Calculated values of density, shear modulus, elastic constant C44 and elastic constant C11 are reported here for 8 crystals that contain copper. They were obtained with SIESTA at the WC level.

| crystal | structure | density (g/cm³) | shear modulus (GPa) | C44 (GPa) | C11 (GPa) |
|---|---|---|---|---|---|
| Li3Cu | Cu3Au type | 2.4 | 13.01 | 23.78 | 37 |
| Cu2HgSiTe4 | I-42m | 6.4 | 20.04 | 27.37 | 72 |
| TlCuS2 | P-4m2 | 6.2 | 20.32 | 26.79 | 101 |
| Ga3CuP2Te2 | P-4m2 | 5.1 | 30.69 | 34.15 | 118 |
| Ga3CuP2Se2 | P-4m2 | 4.8 | 36.96 | 46.53 | 132 |
| CuAu3 | Cu3Au type | 17.1 | 46.11 | 70.73 | 223 |
| TiCu3 | Fm-3m | 8.0 | 55.22 | 122.71 | 290 |
| ZrZnCu2 | Heusler | 8.3 | 64.60 | 98.69 | 198 |

As a rule, though not in every case, the density is higher for crystals whose elastic constant C44 is higher. Ga3CuP2Se2 and Cu2HgSiTe4 provide a counterexample. The elastic constant C44 of Ga3CuP2Se2 is higher (46.53 GPa against 27.37 GPa), but the density of Ga3CuP2Se2 is lower (4.8 g/cm³ against 6.4 g/cm³). TiCu3 and CuAu3 also run counter to the trend: although the elastic constant C44 of TiCu3 is higher (122.71 GPa compared with 70.73 GPa), its density, at 8.0 g/cm³, is lower than that of CuAu3, at 17.1 g/cm³. The values of density span the interval between 2.4 g/cm³, for Li3Cu, and 17.1 g/cm³, for CuAu3.